We computed the formation energy and minimum direct gap of 11 crystals that contain titanium at the PBEsol level in Quantum ESPRESSO 7.5, and the table gathers the values.

```
crystal                    formation energy (eV/atom)  minimum direct gap (eV)
Mg2TiSiO6 (R3)                                  -2.92                     3.57
Mg2ZrTiO6 (P4mm)                                -2.84                     3.12
ZrHfTiPb3O9 (P3m1)                              -2.52                     2.81
BaTi2O5 (C2)                                    -3.21                     2.61
ZrHf2TiO8 (P-4m2)                               -3.41                     2.36
Ti2N2O (Cmc2_1)                                 -1.91                     2.18
Ti3Si3N8 (P-6)                                  -1.28                     2.15
BaTiO3 (cubic perovskite)                       -3.22                     1.89
Sr2ZrTi2SnPb2O12 (I4mm)                         -2.62                     1.81
HfTi2O6 (P-3m1)                                 -3.11                     1.77
TiRuO3 (R3c)                                    -2.10                     0.34
```

The minimum direct gap ranges from 0.34 eV for TiRuO3 to 3.57 eV for Mg2TiSiO6. Knowing the minimum direct gap of a crystal in this set says little about its formation energy.